Calculated minimum direct gaps of crystals of space group Cm

This table collects calculated minimum direct gaps for 10 crystals of space group Cm, obtained with r2SCAN in VASP 6.6.1. All crystal structures had previously been relaxed using PBEsol. The mean atomic mass is not a result of the calculations but follows from the formula.

```
crystal	mean atomic mass (u)	minimum direct gap (eV)
ZrTa2PbSe8	107.7	0.74
Cd6TeSe2S3	88.0	0.99
CdHg2S3	101.6	0.33
Ge5Te4S	90.6	0.47
NbVO5	32.0	2.19
Mg5HgTe2Se3S	70.5	1.87
Al2GaInP4	45.3	2.02
Ge3Sn2Te4Se	104.5	0.34
Al2GaBP4	32.3	0.94
GaIn3P4	67.3	1.16
```

Among these crystals, the minimum direct gap is largest for NbVO5 (2.19 eV) and smallest for CdHg2S3 (0.33 eV). In general, the minimum direct gap is smaller where the mean atomic mass is higher. The tendency does not hold for Mg5HgTe2Se3S and Al2GaBP4. Although Mg5HgTe2Se3S has a higher mean atomic mass, 70.5 u against 32.3 u, its minimum direct gap of 1.87 eV is larger than the 0.94 eV of Al2GaBP4. The tendency likewise fails for ZrTa2PbSe8 and CdHg2S3. With 107.7 u, ZrTa2PbSe8 exceeds CdHg2S3 (101.6 u) in mean atomic mass, yet the minimum direct gap of ZrTa2PbSe8 (0.74 eV) is larger than that of CdHg2S3 (0.33 eV). The mean atomic mass is almost equal for NbVO5 and Al2GaBP4, at 32.0 u and 32.3 u. Their minimum direct gaps differ clearly, at 2.19 eV and 0.94 eV.